The table lists the formation energy, effective electron mass, volume per atom and transverse speed of sound of 16 crystals that contain antimony, calculated with r2SCAN in VASP.

<table>
<tr><th>crystal</th><th>formation energy (eV/atom)</th><th>electron mass (mₑ)</th><th>volume per atom (Å³)</th><th>transverse speed of sound (km/s)</th></tr>
<tr><td>Cs2NbSbO6 (Fm-3m)</td><td>-2.01</td><td>0.322</td><td>14.0</td><td>4.20</td></tr>
<tr><td>Ga6SbAsP4 (C222)</td><td>-0.42</td><td>0.133</td><td>21.9</td><td>3.31</td></tr>
<tr><td>Al3GaSbAs3 (Pm)</td><td>-0.48</td><td>0.115</td><td>24.4</td><td>3.10</td></tr>
<tr><td>Ga4SbAs2P (P-42m)</td><td>-0.37</td><td>0.055</td><td>23.5</td><td>2.98</td></tr>
<tr><td>Al3GaSb3As (R3m)</td><td>-0.31</td><td>0.137</td><td>27.7</td><td>2.83</td></tr>
<tr><td>Mg2Ge2SbAs2P (C2)</td><td>-0.30</td><td>0.131</td><td>25.5</td><td>2.62</td></tr>
<tr><td>AlGa3Sb4 (Cm)</td><td>-0.22</td><td>0.054</td><td>29.0</td><td>2.56</td></tr>
<tr><td>Cd2Si2SbAs3 (C2)</td><td>-0.13</td><td>0.073</td><td>25.5</td><td>2.49</td></tr>
<tr><td>In6SbAsP4 (C222)</td><td>-0.33</td><td>0.041</td><td>27.6</td><td>2.47</td></tr>
<tr><td>AlIn3Sb2P2 (Amm2)</td><td>-0.28</td><td>0.062</td><td>28.7</td><td>2.47</td></tr>
<tr><td>Al2GaInSb4 (P-4m2)</td><td>-0.24</td><td>0.130</td><td>30.7</td><td>2.44</td></tr>
<tr><td>AlGaIn2Sb2As2 (Pmm2)</td><td>-0.31</td><td>0.033</td><td>28.7</td><td>2.43</td></tr>
<tr><td>Al2GaIn3Sb6 (P31m)</td><td>-0.22</td><td>0.056</td><td>32.2</td><td>2.28</td></tr>
<tr><td>KGeSb (P6_3mc)</td><td>-0.33</td><td>0.085</td><td>32.2</td><td>2.17</td></tr>
<tr><td>K2GeSnSb2 (P3m1)</td><td>-0.37</td><td>0.199</td><td>34.5</td><td>2.00</td></tr>
<tr><td>KSnSb (P6_3mc)</td><td>-0.43</td><td>0.098</td><td>36.9</td><td>1.88</td></tr>
</table>

Of all entries, the transverse speed of sound was highest for Cs2NbSbO6 (4.20 km/s) and lowest for KSnSb (1.88 km/s). Where the volume per atom was larger, the transverse speed of sound was usually lower. This did not hold for Al3GaSb3As and Cd2Si2SbAs3. Al3GaSb3As had a larger volume per atom (27.7 Å³, against 25.5 Å³ for Cd2Si2SbAs3), and yet its transverse speed of sound was higher: 2.83 km/s against 2.49 km/s. The mean transverse speed of sound was 2.02 km/s for the 3 crystals that contain potassium, against 2.78 km/s for the rest.